Given: the energy above the bulk, band gap and work function of 14 sheets that contain sulfur, as calculated with rev-vdW-DF2 in Quantum ESPRESSO.

```
crystal,form,energy above the bulk (J/m²),band gap (eV),work function (eV)
ReW2S6,single layer,0.43,0.00,4.27
ReWS4,2 layers,0.42,0.00,4.53
Sn3S2,single layer,0.37,0.00,4.56
ReMoS4,single layer,0.43,0.00,4.75
Hf3Te2Se2S2,2 layers,0.26,0.00,5.11
ZrHfTe2S2,2 layers,0.34,0.00,5.25
TaS2,5 layers,0.44,0.00,5.29
NiSBr,2 layers,0.31,0.00,5.59
TiSeS,4 layers,0.40,0.00,5.69
Nb2PdS6,single layer,0.38,0.00,5.78
CoSBr,4 layers,0.31,0.00,5.86
NbWS4,single layer,0.42,0.00,6.07
VWS4,2 layers,0.44,0.00,6.09
NbS2,3 layers,0.42,0.00,6.32
```

ZrHfTe2S2 and TaS2 nearly match in work function (5.25 eV, 5.29 eV). In energy above the bulk they clearly do not (0.34 J/m², 0.44 J/m²). The work function gives no clear guide to the energy above the bulk here. The mean energy above the bulk is 0.43 J/m² among the 4 crystals that contain tungsten and 0.37 J/m² among the rest.